The table below gives the density of states near the Fermi level and degree of spin polarisation near the Fermi level of 15 crystals of space group Amm2, all calculated with r2SCAN in VASP. Before these calculations, the structures were relaxed with PBE, a different method.

```
crystal     DOS within 0.2 eV of the Fermi level (states/eV per atom)  degree of spin polarisation (%)
Ba2NbFeO6                                                       0.137                            62.82
Ba2TiRuO6                                                       0.145                            84.36
WMoO5                                                           0.208                            24.10
Be3CuO4                                                         0.268                            99.91
FePtB2                                                          0.310                            25.67
Co2Pt4Ge3                                                       0.336                            50.59
KScRu2O6                                                        0.347                            59.91
FePdB2                                                          0.384                            37.74
MnFeB2                                                          0.405                            15.19
TiCrMo2B4                                                       0.410                            45.74
CoCuC2                                                          0.466                            23.76
FeCoB2                                                          0.547                            29.65
Fe2CoNiPd2                                                      0.655                            56.36
Mn5NiGeSn                                                       0.727                            34.32
CoNi3Pd2                                                        1.009                            69.36
```

In this table the density of states near the Fermi level and the degree of spin polarisation near the Fermi level show no clear relation. The mean degree of spin polarisation near the Fermi level is 66.22 % for the 5 crystals that contain oxygen and 38.84 % for the remainder. Of the crystals in the table, Be3CuO4 has the highest degree of spin polarisation near the Fermi level, 99.91 %, and MnFeB2 the lowest degree of spin polarisation near the Fermi level, 15.19 %.